For 10 crystals that contain aluminium, the table gives the maximum atomic spin moment and volume per atom. These values come from calculations with HSE06, carried out in the unnamed code.

| crystal | structure | max. spin moment of an atom (μB) | volume per atom (Å³) |
|---|---|---|---|
| MnAlCu2 | Heusler | 4.3 | 13.60 |
| Mn2AlAgO4 | I-42m | 4.3 | 13.02 |
| Ba2Al3FeO8 | P3 | 3.9 | 15.31 |
| Ti2Al5Ag | Amm2 | 0.6 | 15.94 |
| Al2CoPd6 | Cm | 2.6 | 14.49 |
| V3Al | Pm-3n | 0.5 | 13.52 |
| Al2Ni5Pt | I4/mmm | 0.6 | 11.88 |
| Al2NiPt5 | I4/mmm | 1.2 | 14.23 |
| V2Zn5Al | C222 | 2.4 | 15.14 |
| Al4CoAs4Se | R3m | 2.6 | 22.91 |

Between the maximum atomic spin moment and the volume per atom there is no clear relation in this table.